Using VASP 6.6.1 with PBEsol+U, we calculated the minimum direct gaps of 7 crystals that contain bismuth, and the results are collected in the table. Geometries come from an earlier relaxation with r2SCAN. Values of mean atomic mass follow from the formula alone. These calculations leave open whether each crystal can be made. Some are known only on paper.

| crystal | structure | minimum direct gap (eV) | mean atomic mass (u) |
|---|---|---|---|
| LuAl2BiO6 | P4/mmm | 3.1 | 53 |
| LuSc2BiO6 | P4/mmm | 1.8 | 57 |
| CuBiF4 | R-3m | 2.7 | 58 |
| BiFeO3 | R3c | 2.5 | 63 |
| TiPbBi2O6 | Pmm2 | 1.6 | 77 |
| ZrPbBi2O6 | Pmm2 | 1.1 | 81 |
| HfPbBi2O6 | Pmm2 | 1.1 | 90 |

- LuSc2BiO6 and CuBiF4 have nearly the same mean atomic mass (57 u and 58 u) but clearly different minimum direct gap: 1.8 eV against 2.7 eV.
- Crystals with a higher mean atomic mass mostly have a smaller minimum direct gap, though there are exceptions.
- For CuBiF4 (mean atomic mass 58 u, minimum direct gap 2.7 eV) and LuSc2BiO6 (mean atomic mass 57 u, minimum direct gap 1.8 eV), the tendency fails: the higher mean atomic mass belongs to CuBiF4, yet its minimum direct gap is larger.
- Of the entries, 3 contain lead. Their mean minimum direct gap is 1.3 eV, against 2.5 eV for the remainder.